## Effective electron mass, density and mean nearest-neighbour distance of crystals of space group R-3 that contain oxygen

For 20 crystals of space group R-3 that contain oxygen, the table gives the effective electron mass, density and mean nearest-neighbour distance as calculated with PBEsol. The calculations were run in Quantum ESPRESSO. The mean atomic mass in the table is not a result of the calculations. It follows directly from the formula.

| crystal | electron mass (mₑ) | mean atomic mass (u) | density (g/cm³) | mean nearest-neighbour distance (Å) |
|---|---|---|---|---|
| KAlC2O6 | 1.31 | 19 | 2.714 | 1.4910 |
| CaMgSi2O6 | 0.54 | 22 | 3.217 | 1.8549 |
| YScB2O6 | 1.59 | 25 | 3.864 | 1.5450 |
| Mg3SeO6 | 0.51 | 25 | 4.028 | 1.8728 |
| Mg6TeSeO12 | 0.48 | 27 | 4.210 | 1.9154 |
| KSbO3 | 0.44 | 42 | 4.492 | 2.1252 |
| MgAg2C2O6 | 0.60 | 33 | 4.971 | 1.5581 |
| AlCoO3 | 1.73 | 27 | 5.222 | 1.8643 |
| MgSnO3 | 0.29 | 38 | 5.581 | 2.0460 |
| SnPbB2O6 | 0.51 | 44 | 6.093 | 1.5666 |
| ScIn3O6 | 0.26 | 49 | 6.503 | 2.0969 |
| Li2TaSbO6 | 0.64 | 41 | 6.535 | 1.9631 |
| InTlB2O6 | 0.44 | 44 | 6.596 | 1.5465 |
| ZnSnO3 | 0.19 | 46 | 6.745 | 2.0304 |
| La4Al3GaO12 | 0.99 | 45 | 6.756 | 2.0155 |
| Ba2ScBiO6 | 0.54 | 62 | 7.109 | 2.2323 |
| In6TeO12 | 0.17 | 53 | 7.117 | 2.0371 |
| Ba2TaSbO6 | 0.46 | 67 | 7.391 | 2.1637 |
| ZrAg2WO6 | 0.48 | 59 | 7.989 | 2.0274 |
| Ba2TaBiO6 | 0.48 | 76 | 8.124 | 2.1639 |

Looking down the columns, the crystals with the larger mean nearest-neighbour distance usually also have the higher mean atomic mass. Mg6TeSeO12 and InTlB2O6 go against this. The mean nearest-neighbour distance of Mg6TeSeO12 is larger (1.9154 Å against 1.5465 Å), but its mean atomic mass is lower than that of InTlB2O6 (27 u against 44 u). Of all the crystals here, Ba2ScBiO6 has the largest mean nearest-neighbour distance (2.2323 Å), while KAlC2O6 has the smallest (1.4910 Å).

These results don't settle whether the crystals can be made. Some of them exist only on paper.